Computed bulk modulus, lattice parameter c, maximum zone-centre phonon frequency without LO shift and minimum optical phonon frequency for a set of crystals of the WC type

Here the bulk modulus, lattice parameter c, maximum zone-centre phonon frequency without LO shift and minimum optical phonon frequency of 15 crystals of the WC type are shown. Each value was calculated in VASP 6.6.1, with PBEsol as the method.

```
crystal  bulk modulus (GPa)   c (Å)  max. phonon at Γ, no LO shift (cm⁻¹)  min. optical phonon at Γ (cm⁻¹)
LaY                      34  5.8074                                  97.7                             54.1
ZrHf                    107  5.0639                                 135.2                             80.0
LiMg                     26  5.0323                                 313.1                            148.6
CdPt                    167  4.5722                                 188.4                             83.6
CuRh                    220  4.2606                                 265.1                            113.4
ZrTe                    105  3.8566                                 210.6                            207.6
ZrSe                    131  3.6020                                 240.4                            238.2
MoSb                    156  3.5807                                 256.4                            236.0
MoGe                    196  3.5740                                 307.2                            230.8
NbAs                    175  3.4722                                 265.3                            264.3
ZrS                     154  3.4285                                 329.9                            318.6
HfS                     168  3.4066                                 323.6                            314.2
TiS                     157  3.1867                                 388.2                            345.7
WB                      307  2.9999                                 627.5                            432.5
NbC                     287  2.8584                                 514.2                            502.5
```

Of all crystals in the table, WB has the highest bulk modulus, 307 GPa, while LiMg has the lowest bulk modulus, 26 GPa. As a rule, crystals with a larger lattice parameter c are seen to have a lower bulk modulus, although there are exceptions. Not all crystals follow the trend, as CuRh and ZrS show. The lattice parameter c is larger for CuRh (4.2606 Å versus 3.4285 Å), but the bulk modulus of CuRh, 220 GPa, is higher than that of ZrS, 154 GPa. A single element is replaced by the next one down its group in the series TiS 157 GPa, ZrS 154 GPa, HfS 168 GPa. Here the bulk modulus does not change in one direction throughout.